I calculated bulk modulus, formation energy and Young's modulus for 13 crystals of three elements with MACE-MPA-0+D3(BJ), using MACE 0.3.16. The results are collected in the table below.

| crystal | structure | bulk modulus (GPa) | formation energy (eV/atom) | Young's modulus (GPa) |
|---|---|---|---|---|
| Ta2Te2S9 | Fdd2 | 27.4 | -0.4654 | 26.25 |
| Bi5SbS9 | Cm | 29.9 | -0.4615 | 42.52 |
| Ga4Te3S | Cm | 30.8 | -0.4059 | 47.85 |
| Sb4Te3Se3 | P-1 | 31.6 | -0.2050 | 37.00 |
| GaInS2 | C2/m | 33.8 | -0.6546 | 57.77 |
| PtSnS4 | P2/m | 51.4 | -0.4972 | 72.11 |
| CdHg4S5 | I-4m2 | 55.6 | -0.2990 | 35.58 |
| Sr3ZnO4 | Pm-3m | 99.3 | -2.4715 | 159.52 |
| In2CdO4 | spinel | 133.2 | -1.6661 | 118.55 |
| Ga2BiN3 | P3m1 | 133.3 | -0.1416 | 104.74 |
| MgTiO3 | R3c | 162.9 | -3.1588 | 209.10 |
| SiGe5N8 | I-4 | 195.9 | -0.3111 | 248.46 |
| HfGeO4 | P-42_1m | 198.3 | -2.7540 | 260.44 |

The highest Young's modulus in the table belongs to HfGeO4 (260.44 GPa), the lowest to Ta2Te2S9 (26.25 GPa). In most cases I see a higher Young's modulus go along with a higher bulk modulus. This does not hold for CdHg4S5 and Ga4Te3S. Although CdHg4S5 has the higher bulk modulus (55.6 GPa against 30.8 GPa), its Young's modulus of 35.58 GPa is lower than that of Ga4Te3S, 47.85 GPa.